**Calculated density, formation energy, mean nearest-neighbour distance and lattice parameter b for crystals of space group Aem2 that contain sulfur**

For 6 crystals of space group Aem2 that contain sulfur the calculated density, formation energy, mean nearest-neighbour distance and lattice parameter b are given below. The calculations used PET-MAD-S 1.6 and were run in UPET 0.3.1.

```
crystal	density (g/cm³)	formation energy (eV/atom)	mean nearest-neighbour distance (Å)	b (Å)
ZnCu2GeS4	4.396	-0.5886	2.263	7.523
Ag2GePbS4	5.228	-0.3033	2.362	7.574
CdCu2GeS4	4.610	-0.5253	2.295	7.619
AlGaAg2S4	4.231	-0.7266	2.301	7.848
Mg2AlAgS4	2.935	-1.2837	2.334	7.864
CdAg2SnSe2S2	5.228	-0.3560	2.492	8.613
```

Of all entries, CdAg2SnSe2S2 shows the largest lattice parameter b (8.613 Å) and ZnCu2GeS4 the smallest (7.523 Å). Broadly, a larger lattice parameter b comes with a larger mean nearest-neighbour distance in this table, although the pattern is not strict. The tendency does not hold for AlGaAg2S4 and Ag2GePbS4. Although AlGaAg2S4 has the larger lattice parameter b, 7.848 Å compared with 7.574 Å, its mean nearest-neighbour distance of 2.301 Å is smaller than the 2.362 Å of Ag2GePbS4. Averaged over the 3 crystals that contain germanium, the lattice parameter b is 7.572 Å. For the rest it is 8.108 Å.